The distance to the site's neighbours, substitution energy and maximum gap near the Fermi level of the 17 zinc-doped crystals in the following table are calculated values, obtained with LDA as implemented in VASP.

```
crystal	crystal structure	defect	mean distance to neighbours (Å)	substitution energy (eV)	max. gap near the Fermi level (eV)
Al5Ga3N8	Cm	Zn-doped, cell of 32 atoms	1.979	2.680	3.2
Al2GaP3	P3m1	Zn-doped, cell of 24 atoms	2.332	1.058	1.2
AlInAsP	R3m	Zn-doped, cell of 28 atoms	2.373	0.210	0.8
GaIn2AsP2	P3m1	Zn-doped, cell of 24 atoms	2.411	0.767	0.5
Al2SbAs	R3m	Zn-doped, cell of 28 atoms	2.503	0.658	0.5
GaInO3	P6_3/mmc	Zn-doped, cell of 30 atoms	2.085	2.624	1.7
LiAlO2	R-3m	Zn-doped, cell of 64 atoms	2.189	5.948	5.3
CsAlO2	Fd-3m	Zn-doped, cell of 32 atoms	1.898	6.617	4.4
Al2AsP	P3m1	Zn-doped, cell of 36 atoms	2.401	1.222	0.8
AlGa5AsP5	Pm	Zn-doped, cell of 24 atoms	2.331	0.849	1.1
GaInN2	P3m1	Zn-doped, cell of 36 atoms	1.990	0.883	0.5
CdTe	zinc blende	Zn-doped, cell of 32 atoms	2.623	-0.012	0.7
GaIn5P6	Pm	Zn-doped, cell of 24 atoms	2.347	0.518	0.7
Al2O3	R-3	Zn-doped, cell of 40 atoms	2.003	6.508	5.5
Ga4AsP3	P-4m2	Zn-doped, cell of 32 atoms	2.356	0.735	1.1
Al4InSbAs4	Imm2	Zn-doped, cell of 30 atoms	2.518	0.791	0.8
SiO2	P4_2/mnm	Zn-doped, cell of 24 atoms	1.928	8.055	5.4
```

At one end of the range stands Zn-doped SiO2, whose substitution energy of 8.055 eV is the highest in the table, and at the other end Zn-doped CdTe, with -0.012 eV. In general, a higher substitution energy goes along with a larger maximum gap near the Fermi level in this set. Zn-doped GaInN2 and Zn-doped AlInAsP go against this: Zn-doped GaInN2 has the higher substitution energy of the two (0.883 eV against 0.210 eV), yet its maximum gap near the Fermi level is smaller (0.5 eV against 0.8 eV).

Defect energies are for neutral defects, with the atoms added or removed exchanged with the pure elements.